### Band gap on the k-point mesh and volume per atom of crystals of four elements

Using VASP with PBE+U, we computed the band gap on the k-point mesh and volume per atom of 12 crystals of four elements, and the table reports the results. A gap below 0.1 eV counts as zero.

```
crystal       structure  gap on the k-point mesh (eV)  volume per atom (Å³)
Gd2ErFeSi3         Cmcm                          0.00                 19.99
Na4Co3BiO8         R-3m                          0.00                 11.70
Mn4Co3O6F6        I-43m                          0.00                 14.06
Sr2NiBi2O6         Cmce                          0.00                 16.90
Dy2MnSbO7          Imma                          0.36                 12.51
BaMnOF4            Fdd2                          1.51                 14.66
Rb3Nb3Co2O12      P-62m                          1.64                 16.02
BaSr3Mn4O12       P-6m2                          1.72                 12.44
Nb2NiPb3O9           Cm                          2.32                 14.02
Cs2Li4Fe2O5      P2_1/c                          2.36                 17.51
Rb2LiFe3F12        C2/m                          3.23                 15.84
CsRbFe2F8        P4/nmm                          3.63                 16.71
```

Although the band gap on the k-point mesh of Nb2NiPb3O9 (2.32 eV) is close to that of Cs2Li4Fe2O5 (2.36 eV), their volumes per atom differ clearly, at 14.02 Å³ and 17.51 Å³. For these crystals, knowing the band gap on the k-point mesh says little about the volume per atom. Averaged over the 3 crystals that contain rubidium, the band gap on the k-point mesh is 2.83 eV. For the remaining crystals, the average is 0.92 eV.